Calculated with AM05 in SIESTA, the band gap, effective hole mass and effective electron mass of 9 crystals that contain zinc are set out below. All crystal structures were relaxed beforehand with PBEsol. The mean atomic mass requires no calculation, being determined by the formula.

| crystal | band gap (eV) | hole mass (mₑ) | electron mass (mₑ) | mean atomic mass (u) |
|---|---|---|---|---|
| Zn3CdSn2O8 (Pm) | 0.744 | 1.22 | 0.16 | 48.14 |
| MgZn3O4 (P3m1) | 1.290 | 0.80 | 0.22 | 35.56 |
| MgZn7O8 (Amm2) | 1.135 | 0.54 | 0.18 | 38.12 |
| Zn2SeS (P3m1) | 1.750 | 0.37 | 0.14 | 60.45 |
| Zn7CdO8 (Amm2) | 0.632 | 0.36 | 0.12 | 43.63 |
| Zn4TeSe2S (P3m1) | 0.491 | 0.30 | 0.12 | 72.39 |
| Zn5Te2Se2S (R3m) | 0.615 | 0.26 | 0.11 | 77.21 |
| ZnCdHgS3 (Imm2) | 0.885 | 0.24 | 0.10 | 79.09 |
| ZnCdHgTe3 (Imm2) | 0.454 | 0.10 | 0.04 | 126.86 |

The largest effective hole mass in the table belongs to Zn3CdSn2O8, at 1.22 mₑ, and the smallest to ZnCdHgTe3, at 0.10 mₑ. On the whole, a larger effective electron mass goes with a larger effective hole mass. Compare MgZn3O4 with Zn3CdSn2O8: the effective electron mass is 0.22 mₑ for MgZn3O4 and 0.16 mₑ for Zn3CdSn2O8, so larger for MgZn3O4, whereas the effective hole mass of MgZn3O4, 0.80 mₑ, is smaller than that of Zn3CdSn2O8, 1.22 mₑ. Averaged over the 4 crystals that contain oxygen, the effective hole mass is 0.73 mₑ. For the others the mean is 0.25 mₑ.